### Computed longitudinal speed of sound, elastic constant C33 and minimum direct gap of crystals that contain zirconium

The table lists longitudinal speed of sound, elastic constant C33 and minimum direct gap for 7 crystals that contain zirconium. All values were calculated with PBEsol in VASP.

| crystal | structure | longitudinal speed of sound (km/s) | C33 (GPa) | minimum direct gap (eV) |
|---|---|---|---|---|
| ZrHfN2O | I4mm | 6.016 | 278.3 | 1.997 |
| ZrTiO4 | R-3m | 8.338 | 325.9 | 1.829 |
| Zr3Si3N8 | R3 | 7.313 | 349.4 | 2.419 |
| ZrSi2SnO8 | I-4m2 | 8.169 | 449.6 | 2.809 |
| SrZrO2 | R3m | 5.124 | 100.0 | 0.671 |
| Zr3Sn3N8 | R-3m | 6.696 | 312.8 | 1.757 |
| ZrHfTiGeO8 | I-4 | 6.463 | 333.9 | 3.466 |

Of the crystals in the table, ZrTiO4 has the highest longitudinal speed of sound, at 8.338 km/s. The lowest longitudinal speed of sound belongs to SrZrO2, at 5.124 km/s. The longitudinal speed of sound and the elastic constant C33 tend to rise together in this table. One exception is ZrTiO4. Its longitudinal speed of sound of 8.338 km/s exceeds the 7.313 km/s of Zr3Si3N8. Its elastic constant C33, 325.9 GPa, is nevertheless lower than the 349.4 GPa of Zr3Si3N8.